Densities of states near the Fermi level across crystals of two elements

Here are the densities of states near the Fermi level of 13 crystals of two elements, as obtained from r2SCAN calculations with VASP 6.6.1. Before these calculations, the structures had been relaxed with PBEsol. The mean atomic mass follows from the formula alone and was not computed.

```
crystal,structure,DOS within 0.2 eV of the Fermi level (states/eV per atom),mean atomic mass (u)
InAu3,Pmmn,0.29,176.43
VPb3,Pm-3n,0.61,168.14
FePb2,rutile,0.74,156.75
VPd2,Immm,0.79,87.93
CuAg,P3m1,0.27,85.71
CoRh,CsCl type,0.65,80.92
CoRu,Cmmm,1.04,80.00
NaAg2,cubic Laves,0.27,79.58
Mo2N,R-3m,0.53,68.64
Co5Rh,C2/m,0.85,66.26
CaGe,Cmcm,0.36,56.35
Mg4N,Pm-3m,0.34,22.25
SiC,rock salt,0.10,20.05
```

There is no clear trend between the density of states near the Fermi level and the mean atomic mass here.